# Results for crystals of three elements: shear modulus and formation energy

Listed are 11 crystals of three elements with their shear modulus and formation energy, as calculated by MACE-MPA-0+D3(BJ) in MACE. The column of mean atomic mass is derived from the chemical formula alone.

| crystal | mean atomic mass (u) | shear modulus (GPa) | formation energy (eV/atom) |
|---|---|---|---|
| ScAl3O6 (R-3) | 22.2 | 105 | -3.3093 |
| Si7SnC8 (Cm) | 25.7 | 143 | -0.1556 |
| Mg3AsP (Cmme) | 35.8 | 28 | -0.4575 |
| SiGe5N8 (R-3m) | 35.9 | 171 | -0.3107 |
| SiSeS (P3m1) | 46.4 | 22 | -0.5146 |
| LiAgCl2 (P4/mmm) | 46.4 | 12 | -1.2558 |
| RbZnCl3 (P6_3/mmc) | 51.4 | 7 | -1.6885 |
| YInN2 (P-4m2) | 57.9 | 28 | -0.7540 |
| Zn5Hg3O8 (Pm) | 66.0 | 23 | -1.0851 |
| LiAsBr4 (C2/m) | 66.9 | 10 | -1.0829 |
| BiSbTe3 (P2/m) | 142.7 | 18 | -0.1969 |

On the whole, the mean atomic mass is lower where the shear modulus is higher, although the tendency is not strict. The tendency does not hold for Zn5Hg3O8 compared with LiAgCl2. With shear modulus values of 23 GPa and 12 GPa, their mean atomic masses are 66.0 u and 46.4 u, so the mean atomic mass of Zn5Hg3O8 is higher. Among the 3 crystals that contain silicon, the shear modulus averages 112 GPa, against 29 GPa among the others.